Crystals of two elements compared by volume per atom and Young's modulus

Values: volume per atom and Young's modulus of 15 crystals of two elements, obtained from PBEsol calculations run in the unnamed plane-wave code.

```
crystal,structure,volume per atom (Å³),Young's modulus (GPa)
ScCd,CsCl type,21.17,94
WB,I4_1/amd,10.26,545
MoC,NiAs type,10.25,574
Co2Mo,cubic Laves,11.62,355
CdO,wurtzite,16.09,46
V2O5,Pmmn,12.71,78
MgSc,CsCl type,22.61,75
HfCo2,cubic Laves,12.93,265
MoP2,Cmc2_1,14.36,329
In2Ir,P4/mmm,19.98,124
ScFe2,cubic Laves,13.34,189
Ti5Cu3,P4/mmm,14.60,138
V2W,cubic Laves,13.82,266
V3Pd2,I4/mmm,13.60,169
IrRu2,CdI2 type,13.59,588
```

At the extremes of volume per atom stand MgSc with 22.61 Å³ and MoC with 10.25 Å³. In most pairs of crystals, the one with the larger volume per atom has the lower Young's modulus. MoP2 goes against this: its volume per atom is larger than that of V2O5 (14.36 Å³ against 12.71 Å³), yet its Young's modulus is higher (329 GPa against 78 GPa). Similar in volume per atom, at 13.82 Å³ and 13.59 Å³, V2W and IrRu2 differ clearly in Young's modulus, at 266 GPa and 588 GPa.